This table reports calculated formation energy and density of states near the Fermi level for 11 crystals that contain platinum. The calculations used PBEsol in GPAW 26.7.0.

| crystal | formation energy (eV/atom) | DOS within 0.2 eV of the Fermi level (states/eV per atom) |
|---|---|---|
| Pt2Ir2WMo3 (Pmm2) | -0.342 | 0.520 |
| PtRu9 (P-6m2) | 0.005 | 0.857 |
| InPt2As (Pmn2_1) | -0.396 | 0.295 |
| FeCoPt2 (Pmmm) | -0.134 | 1.001 |
| PtSi (Pnma) | -0.714 | 0.231 |
| InPt2P (Pmn2_1) | -0.463 | 0.308 |
| VPdPtSi (Pmc2_1) | -0.387 | 0.849 |
| Pd5Pt3 (R-3m) | -0.022 | 2.023 |
| BaCoPtAs2 (I-4m2) | -0.620 | 0.706 |
| CuAgPt (P3m1) | -0.037 | 0.357 |
| Co2PtGe6 (Immm) | -0.267 | 0.324 |

The formation energy of PtRu9, 0.005 eV/atom, is the highest formation energy in the set. At the other end lies PtSi, with -0.714 eV/atom. For the majority of entries, a higher formation energy is accompanied by a higher density of states near the Fermi level. CuAgPt and VPdPtSi depart from this tendency. CuAgPt has the higher formation energy (-0.037 eV/atom against -0.387 eV/atom), yet its density of states near the Fermi level (0.357 states/eV per atom) is lower than that of VPdPtSi (0.849 states/eV per atom).